Band gaps of crystals that contain antimony

We calculate the band gaps of 7 crystals that contain antimony. We use r2SCAN and run the calculations in GPAW. The table below shows the results. The geometries are those relaxed with PBE, not with the method used for the values. The column of mean atomic mass needs no calculation. The formula determines it.

| crystal | mean atomic mass (u) | band gap (eV) |
|---|---|---|
| Al5Sb2As3 (C2) | 60.32 | 1.6 |
| Al2GaSbAs2 (I-4m2) | 65.88 | 1.2 |
| Al4SbAsP2 (P-42m) | 45.82 | 0.9 |
| AlGa3Sb3As (P3m1) | 84.54 | 0.0 |
| AlBSb2 (P3m1) | 70.33 | 0.0 |
| GaSb (wurtzite) | 95.74 | 0.1 |
| K2NbSbO6 (Fm-3m) | 38.89 | 2.6 |

The mean band gap is 0.4 eV for the 3 crystals that contain gallium and 1.3 eV for all others. Crystals with a larger band gap mostly have a lower mean atomic mass. An exception is GaSb against AlBSb2: GaSb has the larger band gap of the two (0.1 eV against 0.0 eV), yet its mean atomic mass of 95.74 u is higher than that of AlBSb2 (70.33 u).

Not every crystal here is known to be makeable. These calculations do not settle that, and some crystals exist only on paper.